## Computed band gaps of crystals of space group Amm2 that contain oxygen

We compute the band gaps of 10 crystals of space group Amm2 that contain oxygen with PBE0, using VASP 6.6.1, and collect the results in the table. The structures come from a prior relaxation with PBEsol. The column for mean atomic mass follows directly from each formula and involves no calculation of the crystal.

```json
[
  {"crystal": "Na3LiCr2O8", "mean atomic mass (u)": 22, "band gap (eV)": 4.90},
  {"crystal": "Sr2NbSbO6", "mean atomic mass (u)": 49, "band gap (eV)": 4.60},
  {"crystal": "Ba2TiSnO6", "mean atomic mass (u)": 54, "band gap (eV)": 4.54},
  {"crystal": "CaTiO3", "mean atomic mass (u)": 27, "band gap (eV)": 4.53},
  {"crystal": "ScNbPb2O6", "mean atomic mass (u)": 65, "band gap (eV)": 4.47},
  {"crystal": "BaTiO3", "mean atomic mass (u)": 47, "band gap (eV)": 4.35},
  {"crystal": "TiSnPb2O6", "mean atomic mass (u)": 68, "band gap (eV)": 4.13},
  {"crystal": "SrTiO3", "mean atomic mass (u)": 37, "band gap (eV)": 4.09},
  {"crystal": "NbO2F", "mean atomic mass (u)": 36, "band gap (eV)": 3.87},
  {"crystal": "WMoO6", "mean atomic mass (u)": 47, "band gap (eV)": 3.30}
]
```

The mean atomic mass does not follow the band gap in any clear way here. In CaTiO3 4.53 eV, SrTiO3 4.09 eV, BaTiO3 4.35 eV, the band gap changes direction along the group. A band gap of 4.53 eV for CaTiO3 and 4.47 eV for ScNbPb2O6 puts the two close together, but the mean atomic mass sets them apart: 27 u against 65 u. Na3LiCr2O8 shows the largest band gap in the table (4.90 eV), while WMoO6 shows the smallest (3.30 eV).